We calculated the band gaps of 6 crystals of space group P-6m2 that contain selenium using HSE06 as implemented in the unnamed code, and the results are collected in the following table. The crystal structures used in these calculations had previously been relaxed at the r2SCAN+rVV10 level. The mean atomic mass is not a calculated result but follows directly from the chemical formula.

| crystal | mean atomic mass (u) | band gap (eV) |
|---|---|---|
| HgPbSe2 | 141.4 | 0.0 |
| HgSnSe2 | 119.3 | 0.0 |
| ZnPbSe2 | 107.6 | 0.7 |
| CdSnSe2 | 97.3 | 0.0 |
| ZnSnSe2 | 85.5 | 0.8 |
| MoSe2 | 84.6 | 1.5 |

A similar mean atomic mass, 85.5 u for ZnSnSe2 and 84.6 u for MoSe2, does not imply a similar band gap: the values are 0.8 eV and 1.5 eV. A smaller band gap is mostly found in crystals whose mean atomic mass is higher. For ZnPbSe2 and CdSnSe2 the tendency does not hold. With 107.6 u, the mean atomic mass of ZnPbSe2 is higher than the 97.3 u of CdSnSe2, yet its band gap, 0.7 eV, is larger than 0.0 eV.